# Calculated band gaps of crystals that contain phosphorus

For this exercise, the band gaps of 8 crystals that contain phosphorus were calculated with revPBE+D3(BJ), using Quantum ESPRESSO, and collected in the table below. The calculations started from structures that had been relaxed with PBE. Only the mean atomic mass was independent of the calculations, being fixed by the formula of each crystal. With revPBE+D3(BJ), calculated band gaps tend to come out smaller than the measured values.

```
crystal              mean atomic mass (u)  band gap (eV)
GaAlP2 (R3m)                         39.7           1.69
GaBP2 (P-4m2)                        35.6           0.37
In3As2P (I-4m2)                      87.5           0.00
Ga3As2P (I-4m2)                      65.0           0.67
In2SbP (R3m)                         95.6           0.00
Ga2In2SbAsP2 (Pmm2)                  78.5           0.00
GaInSbP (P3m1)                       84.3           0.00
GaInAsP (Pmm2)                       72.6           0.16
```

We split the table into the 5 crystals that contain indium and the others. The mean band gap was 0.03 eV for the first group and 0.91 eV for the second. When the crystals were compared by band gap and by mean atomic mass, a larger band gap was mostly matched by a lower mean atomic mass. For GaAlP2 compared with GaBP2, the tendency was reversed. The band gap was 1.69 eV against 0.37 eV, while the mean atomic mass was 39.7 u against 35.6 u, so GaAlP2 had the larger band gap and still the higher mean atomic mass.